# Outward shift of the neighbours, maximum shift of a host atom and defect formation energy of germanium vacancies

For 8 germanium vacancies, we calculated the outward shift of the neighbours, maximum shift of a host atom and defect formation energy. The calculations used MACE-MPA-0 and were carried out in MACE 0.3.16.

| crystal | crystal structure | defect | mean outward shift of neighbours (Å) | max. shift of a host atom (Å) | defect formation energy (eV) |
|---|---|---|---|---|---|
| Si4Ge5Sn | Imm2 | Ge vacancy (next to 4 Si), cell of 29 atoms | -0.624 | 2.258 | 1.20 |
| SiGe6 | R-3m | Ge vacancy (site 5 of 6), cell of 55 atoms | -0.579 | 2.035 | 2.00 |
| Ge | P6_3/mmc | Ge vacancy (site 2 of 2), cell of 31 atoms | -0.272 | 0.312 | 1.96 |
| SiGe3 | P6_3mc | Ge vacancy (next to 1 Ge and 3 Si), cell of 31 atoms | -0.213 | 0.363 | 2.60 |
| ZnCu2GeS4 | I-42m | Ge vacancy, cell of 31 atoms | -0.114 | 0.222 | 2.85 |
| RuGe | P2_13 | Ge vacancy, cell of 31 atoms | -0.043 | 0.130 | 2.47 |
| SiGe5N8 | I-4 | Ge vacancy (site 2 of 2), cell of 27 atoms | 0.084 | 0.409 | 8.33 |
| Zn2GeSnO6 | R3 | Ge vacancy, cell of 39 atoms | 0.178 | 0.329 | 9.21 |

At the top of the defect formation energy scale sits the Ge vacancy in Zn2GeSnO6, with 9.21 eV. At the bottom sits the Ge vacancy in Si4Ge5Sn, with 1.20 eV. There is a clear tendency here. The outward shift of the neighbours is usually larger when the defect formation energy is higher. The tendency does not hold for the Ge vacancy in SiGe6 and the Ge vacancy in Ge. Of the two, the Ge vacancy in SiGe6 has the higher defect formation energy, at 2.00 eV compared with 1.96 eV. But its outward shift of the neighbours of -0.579 Å is smaller than the -0.272 Å of the Ge vacancy in Ge. These are neutral defects. The energies take the pure elements as the source and sink of atoms.